# Crystals that contain calcium: calculated volume per atom, formation energy and minimum direct gap

For 12 crystals that contain calcium, the table shows the volume per atom, formation energy and minimum direct gap. These were obtained from PBEsol calculations in VASP.

```
crystal     structure  volume per atom (Å³)  formation energy (eV/atom)  minimum direct gap (eV)
CaZnGe2O6      P4/mmm                 10.21                     -1.7217                    1.822
SrCaTi2O6        Cmcm                 11.46                     -3.2714                    2.092
SrCaGaSbO6        I-4                 11.88                     -2.3396                    1.905
Sr2CaSn3O9     P4/mmm                 13.29                     -2.2671                    2.332
CaLa2TiO6         R-3                 13.40                     -3.3809                    3.312
Ca2LaNbO6       Fm-3m                 15.40                     -2.8305                    3.014
CaCdO2          P-3m1                 15.70                     -2.0251                    1.433
CaLi4Se2I2     P4/mmm                 26.09                     -1.3578                    2.315
Ca3SbAs         Pm-3m                 31.91                     -0.9141                    0.418
Ba2Ca2BiPS       I4mm                 32.53                     -1.2835                    0.318
SrCaTe2          R-3m                 33.65                     -1.6887                    2.379
Ca2SbBr         P-6m2                 36.62                     -1.3175                    1.334
```

Crystals with a larger minimum direct gap mostly have a lower formation energy. There are exceptions. SrCaTe2 does not fit the pattern when set beside SrCaGaSbO6. Its minimum direct gap is larger (2.379 eV against 1.905 eV). Its formation energy is higher (-1.6887 eV/atom against -2.3396 eV/atom).

The tendency also fails for CaLi4Se2I2 and CaCdO2. Of the two, CaLi4Se2I2 has the larger minimum direct gap, 2.315 eV against 1.433 eV. Even so, its formation energy of -1.3578 eV/atom is higher than the value of -2.0251 eV/atom for CaCdO2. Of all crystals in the table, Ca3SbAs has the highest formation energy, at -0.9141 eV/atom. The lowest formation energy belongs to CaLa2TiO6, at -3.3809 eV/atom.